For 11 crystals of space group R3m we collect here the electronic permittivity, elastic constant C44 and elastic constant C12, obtained from calculations with PBEsol in VASP 6.6.1.

\begin{tabular}{lrrr}
\hline
crystal & electronic relative permittivity & C44 (GPa) & C12 (GPa) \\
\hline
ScAlIn2N4 & 8.66 & 109 & 133.38 \\
TiSiC2 & 13.29 & 24 & 112.85 \\
YScIn2N4 & 9.92 & 94 & 111.09 \\
Y2ScInN4 & 10.04 & 97 & 108.52 \\
Al3In2P5 & 9.26 & 34 & 51.35 \\
Al2AsP & 8.90 & 37 & 51.21 \\
AlCdPS & 7.23 & 26 & 50.39 \\
Be3CdSe3S & 6.35 & 32 & 47.10 \\
NaAgBrCl & 3.87 & 11 & 30.02 \\
LiBrO3 & 2.90 & 4 & 26.94 \\
SrAsH & 8.09 & 30 & 24.31 \\
\hline
\end{tabular}

As a rule, crystals with a higher electronic permittivity also tend to have a higher elastic constant C12, though the tendency is not strict. One exception is Y2ScInN4: its electronic permittivity of 10.04 is higher than that of ScAlIn2N4 (8.66), but its elastic constant C12, 108.52 GPa, is lower than the 133.38 GPa of ScAlIn2N4.